### Computed elastic constant C12, minimum optical phonon frequency and elastic constant C11 for crystals with the half-Heusler structure

This table holds elastic constant C12, minimum optical phonon frequency and elastic constant C11 for 8 crystals with the half-Heusler structure, all calculated in SIESTA at the PBEsol level.

| crystal | C12 (GPa) | min. optical phonon at Γ (cm⁻¹) | C11 (GPa) |
|---|---|---|---|
| LiPbBi | 30.9 | 93.3 | 35.8 |
| HfAlCu | 80.3 | 215.6 | 228.9 |
| TiAlAu | 105.5 | 233.1 | 187.3 |
| HfWSi | 129.9 | 117.1 | 145.0 |
| ZrPtSi | 138.5 | 216.9 | 246.4 |
| HfPtSi | 139.9 | 183.9 | 247.1 |
| VCoSi | 144.0 | 315.9 | 355.5 |
| TiPtSi | 144.2 | 258.5 | 246.9 |

Minimum optical phonon frequency ranges from 93.3 cm⁻¹ for LiPbBi to 315.9 cm⁻¹ for VCoSi. Crystals with a higher minimum optical phonon frequency mostly have a higher elastic constant C11 as well. TiAlAu and HfPtSi go against this tendency. TiAlAu has the higher minimum optical phonon frequency (233.1 cm⁻¹ against 183.9 cm⁻¹), yet its elastic constant C11 is lower: 187.3 GPa against 247.1 GPa. In the series TiPtSi 258.5 cm⁻¹, ZrPtSi 216.9 cm⁻¹, HfPtSi 183.9 cm⁻¹, each step down the group gives a lower value of minimum optical phonon frequency.